## Summary of formation energy, mean nearest-neighbour distance and density of states near the Fermi level in crystals of space group P3m1

This table covers 8 crystals of space group P3m1. Their formation energy, mean nearest-neighbour distance and density of states near the Fermi level were calculated in VASP 6.6.1 at the PBEsol level. Mean atomic mass is set by the formula alone and is not a calculated quantity.

```json
[
  {"crystal": "FePb2TeSe2", "formation energy (eV/atom)": -0.18, "mean atomic mass (u)": 126, "mean nearest-neighbour distance (Å)": 2.8520, "DOS within 0.2 eV of the Fermi level (states/eV per atom)": 0.91},
  {"crystal": "Al3NiPt4", "formation energy (eV/atom)": -0.58, "mean atomic mass (u)": 115, "mean nearest-neighbour distance (Å)": 2.5248, "DOS within 0.2 eV of the Fermi level (states/eV per atom)": 0.55},
  {"crystal": "Ti2Ta3Sn2C3", "formation energy (eV/atom)": 0.47, "mean atomic mass (u)": 91, "mean nearest-neighbour distance (Å)": 2.2167, "DOS within 0.2 eV of the Fermi level (states/eV per atom)": 0.78},
  {"crystal": "MnCoRu2", "formation energy (eV/atom)": 0.08, "mean atomic mass (u)": 79, "mean nearest-neighbour distance (Å)": 2.4579, "DOS within 0.2 eV of the Fermi level (states/eV per atom)": 1.19},
  {"crystal": "InNi3CuAg", "formation energy (eV/atom)": 0.04, "mean atomic mass (u)": 77, "mean nearest-neighbour distance (Å)": 2.5157, "DOS within 0.2 eV of the Fermi level (states/eV per atom)": 0.53},
  {"crystal": "GaIn2SbN4", "formation energy (eV/atom)": 0.13, "mean atomic mass (u)": 60, "mean nearest-neighbour distance (Å)": 2.0938, "DOS within 0.2 eV of the Fermi level (states/eV per atom)": 0.23},
  {"crystal": "Si3Sn2C3", "formation energy (eV/atom)": 0.44, "mean atomic mass (u)": 45, "mean nearest-neighbour distance (Å)": 1.9942, "DOS within 0.2 eV of the Fermi level (states/eV per atom)": 0.21},
  {"crystal": "TiAl3Co", "formation energy (eV/atom)": -0.29, "mean atomic mass (u)": 38, "mean nearest-neighbour distance (Å)": 2.5119, "DOS within 0.2 eV of the Fermi level (states/eV per atom)": 0.64}
]
```

Of all entries, Ti2Ta3Sn2C3 has the highest formation energy, at 0.47 eV/atom, and Al3NiPt4 the lowest, at -0.58 eV/atom. As the formation energy rises, the mean nearest-neighbour distance mostly drops, though not in every case. FePb2TeSe2 runs against this trend: its formation energy is higher than that of Al3NiPt4 (-0.18 eV/atom against -0.58 eV/atom), yet its mean nearest-neighbour distance, at 2.8520 Å, is larger than the 2.5248 Å of Al3NiPt4.